Calculated band gap on the k-point mesh and net spin moment per atom of crystals of space group Amm2

The table below lists the band gap on the k-point mesh and net spin moment per atom of 13 crystals of space group Amm2, calculated with r2SCAN in VASP 6.6.1. Before these calculations, all structures had been relaxed with PBE+U. A gap below 0.1 eV counts as zero.

```
crystal	gap on the k-point mesh (eV)	net moment per atom (μB)
V9FeO15F5	0.0	0.6
V7MnO12F4	0.0	0.6
Sr6Mn3SnO14	0.0	0.4
CoRh3O6	0.0	0.3
KCoF4	0.7	0.2
Ni6OF11	0.9	0.1
Co6OF11	0.6	0.1
TaNbCr2O8	1.1	0.0
BaV6O16	0.5	0.0
CsCo4Ag3F12	1.5	0.0
V6AgO15F	0.3	0.0
KV6O15F	0.2	0.0
CaV2PbO6	0.9	0.0
```

There is a broad tendency for a larger band gap on the k-point mesh to go with a smaller net spin moment per atom. The tendency does not hold for KCoF4 and KV6O15F. The band gap on the k-point mesh is 0.7 eV for KCoF4 and 0.2 eV for KV6O15F, while the net spin moment per atom is 0.2 μB and 0.0 μB respectively, so the net spin moment per atom of KCoF4 is larger.